Computed values of electron affinity, band gap and ionisation energy for films that contain silicon

Calculations with LDA in GPAW give the electron affinity, band gap and ionisation energy listed below for 9 films that contain silicon. The structures entering these calculations were taken from an earlier relaxation with PBE.

| crystal | crystal structure | film | electron affinity (eV) | band gap (eV) | ionisation energy (eV) |
|---|---|---|---|---|---|
| SiGeO4(100) | Cmmm | 6.1 Å | 5.5 | 3.006 | 8.473 |
| SiO2(001) | P4_12_12 | 8.9 Å | 4.9 | 3.520 | 8.389 |
| HfSiO4(110) | I4_1/amd | 7.0 Å | 4.2 | 3.973 | 8.141 |
| Si3N4(0001) | P6_3/m | 7.3 Å | 4.2 | 1.855 | 6.045 |
| ZnSiN2(11-20) | P3m1 | 7.7 Å | 4.5 | 1.074 | 5.543 |
| Si2SnC3(100) | Imm2 | 9.7 Å | 5.1 | 0.290 | 5.387 |
| SiC(110) | zinc blende | 18.6 Å, H-capped | 3.7 | 1.552 | 5.205 |
| SiSn(100) | Pmma | 8.4 Å, H-capped | 3.5 | 1.022 | 4.558 |
| SiGe(110) | zinc blende | 15.8 Å, H-capped | 3.7 | 0.812 | 4.554 |

The ionisation energy is highest for SiGeO4(100), at 8.473 eV, and lowest for SiGe(110), at 4.554 eV. The table shows a tendency for the band gap to be larger in crystals whose ionisation energy is higher. One exception concerns SiGeO4(100) and HfSiO4(110). The ionisation energy is higher for SiGeO4(100) (8.473 eV) than for HfSiO4(110) (8.141 eV), while the band gap of SiGeO4(100), at 3.006 eV, is smaller than that of HfSiO4(110), at 3.973 eV. Separating the 3 crystals that contain oxygen from the rest gives a mean ionisation energy of 8.334 eV for the former and 5.215 eV for the latter.